Exercise: Young's modulus and effective electron mass for a set of crystals that contain bromine

The table below listed the Young's modulus and effective electron mass of 6 crystals that contain bromine, all calculated with vdW-DF-cx in SIESTA.

| crystal | structure | Young's modulus (GPa) | electron mass (mₑ) |
|---|---|---|---|
| Mg2PBr | R3m | 26.8 | 0.19 |
| NaBr | rock salt | 30.4 | 0.33 |
| Na4Br3F | Pm-3m | 35.6 | 0.37 |
| Cs3BrCl2 | Immm | 16.5 | 0.39 |
| Na2BrF | P4/mmm | 42.7 | 0.42 |
| Na4BrF3 | Pm-3m | 48.4 | 0.47 |

When the crystals were compared by effective electron mass and by Young's modulus, a larger effective electron mass was mostly matched by a higher Young's modulus. Comparing Cs3BrCl2 with NaBr gave a counterexample. The effective electron mass of Cs3BrCl2, 0.39 mₑ, was larger than that of NaBr, 0.33 mₑ, whereas its Young's modulus, 16.5 GPa, was lower than the 30.4 GPa found for NaBr.

In this set, the effective electron mass ranged from 0.19 mₑ for Mg2PBr to 0.47 mₑ for Na4BrF3. The 3 crystals that contain fluorine had a mean effective electron mass of 0.42 mₑ, against 0.30 mₑ for the rest.